We calculated the surface energy and mean nearest-neighbour distance of 9 films with (11-20) faces with Stillinger-Weber in LAMMPS, and the results are listed below.

| crystal | crystal structure | film | surface energy (J/m²) | mean nearest-neighbour distance (Å) |
|---|---|---|---|---|
| CdTe(11-20) | wurtzite | 7.0 Å | 0.55 | 2.817 |
| ZnCdTe2(11-20) | R3m | 9.0 Å | 0.63 | 2.681 |
| HgZnTe2(11-20) | R3m | 11.1 Å | 0.54 | 2.680 |
| Zn2Cd3Te3S2(11-20) | R3m | 8.5 Å | 0.64 | 2.560 |
| Cd2HgS3(11-20) | P3m1 | 8.3 Å | 0.83 | 2.528 |
| Zn4CdSe5(11-20) | R3m | 8.1 Å | 0.89 | 2.467 |
| ZnSe(11-20) | wurtzite | 10.1 Å | 0.95 | 2.455 |
| CdZnS2(11-20) | P3m1 | 7.9 Å | 1.01 | 2.385 |
| Zn3Cd2S5(11-20) | R3m | 7.8 Å | 1.04 | 2.373 |

Looking down the mean nearest-neighbour distance column, the largest value belongs to CdTe(11-20) (2.817 Å) and the smallest to Zn3Cd2S5(11-20) (2.373 Å). As a rule of thumb, the mean nearest-neighbour distance tends to be smaller where the surface energy is higher. There are exceptions. Not all crystals follow this pattern. The surface energy is higher for CdTe(11-20) (0.55 J/m²) than for HgZnTe2(11-20) (0.54 J/m²), whereas the mean nearest-neighbour distance of CdTe(11-20) (2.817 Å) is larger than that of HgZnTe2(11-20) (2.680 Å).